In the table, 6 crystals with the fluorite structure are given with their Fermi velocity and density of states near the Fermi level, which were obtained from PBEsol calculations in Quantum ESPRESSO 7.5. All structures had been relaxed beforehand, with PBE. The mean atomic mass column is obtained from the formula alone, not from the calculations.

| crystal | mean atomic mass (u) | mean Fermi velocity (×10⁵ m/s) | DOS within 0.2 eV of the Fermi level (states/eV per atom) |
|---|---|---|---|
| CoMo2 | 83.6 | 3.212 | 1.37 |
| NiMo2 | 83.5 | 3.387 | 1.34 |
| IrMo2 | 128.0 | 3.637 | 1.03 |
| CuMo2 | 85.1 | 4.537 | 0.91 |
| WSi2 | 80.0 | 4.624 | 0.83 |
| NiSi2 | 38.3 | 6.803 | 0.30 |

The density of states near the Fermi level of CoMo2, 1.37 states/eV per atom, is the highest value in the table. At the other end, 0.30 states/eV per atom is obtained for NiSi2. The order by Fermi velocity is the exact reverse of the order by density of states near the Fermi level, without exception.